This table holds the calculated minimum direct gaps of 8 crystals that contain boron. The calculations were done in GPAW 26.7.0 at the PBE+D3 level. The crystal structures had been relaxed with PBE before these calculations. The column with the mean atomic mass needs no calculation, since the formula alone determines it.

```
crystal   structure  minimum direct gap (eV)  mean atomic mass (u)
BAsO4           I-4                     5.04                 24.95
AlB3N4         P3m1                     4.95                 14.43
Na4B2O5        C2/c                     3.74                 17.60
Al2GaBN4         Pm                     3.60                 23.82
Al2BAsN4         Pm                     2.37                 24.47
AlBAs2        P-4m2                     0.77                 46.91
Al3BAs4          Pm                     0.53                 48.93
InBSbP         P3m1                     0.41                 69.59
```

Of all crystals here, InBSbP comes out with the smallest minimum direct gap, 0.41 eV. At the other end is BAsO4, with 5.04 eV. In most cases, the crystal with the higher mean atomic mass has the smaller minimum direct gap. BAsO4 and Na4B2O5 go against this tendency. With a mean atomic mass of 24.95 u, BAsO4 is above Na4B2O5 (17.60 u), while the minimum direct gap of BAsO4, 5.04 eV, is larger than that of Na4B2O5, 3.74 eV.